Crystals of space group Pc compared by band gap, volume per atom and maximum atomic spin moment

The table below lists the band gap, volume per atom and maximum atomic spin moment of 8 crystals of space group Pc, all calculated with PBE in VASP. Whether each of these crystals can actually be made isn't something these calculations reveal, and some of them exist only on paper.

```
crystal,band gap (eV),volume per atom (Å³),max. spin moment of an atom (μB)
HfVS4,0.000,18.89,1.17
CeYZn2Cu2P4,0.000,18.30,0.76
CoNi2Cu4Ir,0.000,12.00,1.53
FeCo2Ni2Ru,0.000,11.57,2.38
MnFeCoNi2,0.000,11.57,3.12
HfVO4,0.000,10.76,0.99
TiVO4,0.000,10.44,0.96
VWO4,0.000,10.22,1.62
```

Of all the crystals listed, HfVS4 has the largest volume per atom and VWO4 the smallest volume per atom: 18.89 Å³ and 10.22 Å³, respectively. I don't see any clear relation between the maximum atomic spin moment and the volume per atom in this table. For the 3 crystals that contain oxygen, the mean volume per atom is 10.47 Å³. For all the others it is 14.47 Å³.